The following entries cover 13 crystals with the rock-salt structure. Their density, minimum direct gap, formation energy and lattice parameter a are calculated values, obtained with PBEsol in GPAW.

```
crystal  density (g/cm³)  minimum direct gap (eV)  formation energy (eV/atom)  a (Å)
KCl                2.048                      5.1                      −2.005  6.230
LiBr               3.609                      5.0                      −1.681  5.427
RbCl               2.886                      4.9                      −1.996  6.529
KBr                2.816                      4.3                      −1.865  6.547
RbBr               3.429                      4.2                      −1.870  6.843
RbI                3.627                      3.8                      −1.661  7.299
NaI                3.789                      3.6                      −1.435  6.405
SrO                5.089                      3.3                      −2.792  5.133
SrS                3.715                      2.8                      −2.202  5.981
GaN                7.270                      2.6                      −0.191  4.245
SrTe               4.935                      2.4                      −1.729  6.616
BaTe               5.234                      1.8                      −1.766  6.954
PbS                7.763                      0.2                      −0.557  5.894
```

The minimum direct gap ranges from 0.2 eV for PbS to 5.1 eV for KCl. The minimum direct gap and the density broadly move in opposite directions: where the former is larger, the latter is usually lower. One exception is LiBr: its minimum direct gap of 5.0 eV is larger than the 4.3 eV of KBr, but its density, 3.609 g/cm³, is higher than that of KBr, 2.816 g/cm³. A mean minimum direct gap of 4.5 eV is found for the 3 crystals that contain bromine, and one of 3.0 eV for the remainder. The minimum direct gap decreases steadily along the series RbCl 4.9 eV, RbBr 4.2 eV, RbI 3.8 eV, in which one element is replaced by the next below it in its group.